## Longitudinal speed of sound, elastic constant C12 and band gap of crystals that contain oxygen

The table lists the longitudinal speed of sound, elastic constant C12 and band gap of 6 crystals that contain oxygen, calculated with PBEsol in VASP.

```
crystal,structure,longitudinal speed of sound (km/s),C12 (GPa),band gap (eV)
LaGaO3,cubic perovskite,6.79,124.75,3.3
K2TaSbO6,Fm-3m,7.47,72.60,2.5
LaTiAlPbO6,F-43m,6.76,135.64,2.5
CaAlSbO,P6_3mc,5.02,42.13,1.3
MgHgO2,P3m1,4.10,76.23,0.0
CuPbO2,P4/mmm,4.51,132.56,0.0
```

A larger band gap is, for most entries, accompanied by a higher longitudinal speed of sound. Compared with K2TaSbO6, LaGaO3 combines a larger band gap (3.3 eV versus 2.5 eV) with a lower longitudinal speed of sound (6.79 km/s versus 7.47 km/s), contrary to the tendency stated above. With PBEsol, calculated band gaps are usually smaller than the measured values.